This table gives computed band gaps for 8 crystals that contain aluminium. The calculations used LDA as implemented in Quantum ESPRESSO 7.5. The geometries come from an earlier relaxation with PBEsol. The mean atomic mass column requires no calculation. The formula alone determines it.

```
crystal              structure  band gap (eV)  mean atomic mass (u)
TaAlO4                    C2/m           4.03                  45.3
YAlO3         cubic perovskite           2.82                  32.8
Sc2AlGaIn2N6                Cm           1.82                  41.7
Al2CO                    P-6m2           1.71                  20.5
AlGaInP3                  P3m1           0.96                  50.7
AlB3AsP3                  P3m1           0.00                  28.4
Al4Ni                   I4/mmm           0.00                  33.3
AlGa2SbAs2                P3m1           0.00                  73.0
```

With mean atomic masses of 32.8 u and 33.3 u, YAlO3 and Al4Ni are almost equal in mean atomic mass. Their band gaps, 2.82 eV and 0.00 eV, are well apart. The table gives no clear link between the mean atomic mass and the band gap. The 3 crystals that contain oxygen have a mean band gap of 2.85 eV. The remaining crystals average 0.56 eV.